Listed are 12 crystals that contain fluorine together with their minimum direct gaps. The numbers come from calculations with MS2, run in VASP. The geometries used here come from an earlier relaxation with PBE, not with the method that produced the tabulated values. Unlike the other columns, the mean atomic mass comes from the formula alone and needs no calculation.

| crystal | structure | mean atomic mass (u) | minimum direct gap (eV) |
|---|---|---|---|
| HfGaN2F | P-6m2 | 59.0 | 1.6 |
| HfInN2F | P-6m2 | 68.1 | 0.6 |
| CaCdF4 | P4/mmm | 38.1 | 4.5 |
| GeF2 | Pnma | 36.9 | 4.1 |
| AgAuF4 | I4/mcm | 63.5 | 1.3 |
| KAuF4 | I4/mcm | 52.0 | 2.8 |
| NaAuF4 | I4/mcm | 49.3 | 2.5 |
| Cu2IF | Pmc2_1 | 68.2 | 1.3 |
| MgF2 | Pnma | 20.8 | 6.4 |
| HfAlN2F | P-6m2 | 50.5 | 2.1 |
| CaF2 | Pnma | 26.0 | 7.7 |
| BaF2 | Pnma | 58.4 | 7.3 |

Of all entries, CaF2 has the largest minimum direct gap (7.7 eV) and HfInN2F has the smallest minimum direct gap (0.6 eV). Looking down the table, you will see that a lower mean atomic mass mostly comes with a larger minimum direct gap, although not in every case. The trend does not hold for BaF2 compared with GeF2. Although BaF2 has the larger minimum direct gap, 7.3 eV against 4.1 eV, its mean atomic mass of 58.4 u is higher than the 36.9 u of GeF2. The series HfAlN2F 2.1 eV, HfGaN2F 1.6 eV, HfInN2F 0.6 eV replaces one element by the next one down its group each time. The minimum direct gap decreases at each step. For the 3 entries that contain hafnium, the minimum direct gap averages 1.4 eV. For all other entries the average is 4.2 eV.